# Point defects in crystals that contain oxygen and their computed maximum atomic spin moment and defect formation energy

The table below covers 13 point defects in crystals that contain oxygen. For each one it gives the maximum atomic spin moment and defect formation energy as I computed them with LDA in GPAW.

\begin{tabular}{lrrrr}
\hline
crystal & crystal structure & defect & max. spin moment of an atom (μB) & defect formation energy (eV) \\
\hline
NaTaO3 & P4/mbm & H interstitial, cell of 31 atoms & 0.22 & 2.72 \\
ZrHfO4 & P-4m2 & Zr vacancy, −0.75\% biaxial strain in the (001) plane, cell of 23 atoms & 0.36 & 17.52 \\
Mg3Zn5O8 & Amm2 & Zn vacancy (site 1 of 3), cell of 31 atoms & 0.21 & 6.12 \\
CaZrO3 & P3m1 & Zr vacancy, +2\% biaxial strain in the (0001) plane, cell of 29 atoms & 0.49 & 13.05 \\
Mg2NbAlO6 & R3 & Al vacancy, cell of 39 atoms & 0.24 & 12.08 \\
Sr2TiMnO6 & I4/m & Ti vacancy, cell of 39 atoms & 1.93 & 11.92 \\
FeH2SO5 & C2/c & O vacancy (3-fold site), cell of 35 atoms & 3.53 & 3.18 \\
CrClO & – & O vacancy, sheet, cell of 23 atoms & 2.69 & 5.16 \\
WO3 & ReO3 type & W vacancy, cell of 31 atoms & 0.52 & 19.91 \\
TaSbO5 & Pm & H interstitial, cell of 29 atoms & 0.23 & 2.24 \\
MgZnSn2O6 & R3 & Zn vacancy, cell of 39 atoms & 0.12 & 6.82 \\
LaYO3 & P2\_1/m & La vacancy, cell of 29 atoms & 0.24 & 12.85 \\
MgSiO3 & Pnma & Mg vacancy, cell of 39 atoms & 0.16 & 8.79 \\
\hline
\end{tabular}

As far as I can tell, the maximum atomic spin moment doesn't follow the defect formation energy here, in either direction. The Al vacancy in Mg2NbAlO6 and the Ti vacancy in Sr2TiMnO6 are a good example that a similar defect formation energy doesn't mean a similar maximum atomic spin moment. The defect formation energy values are 12.08 eV and 11.92 eV, the maximum atomic spin moment values 0.24 μB and 1.93 μB. These are neutral defects. Their energies are for atoms exchanged with the pure elements.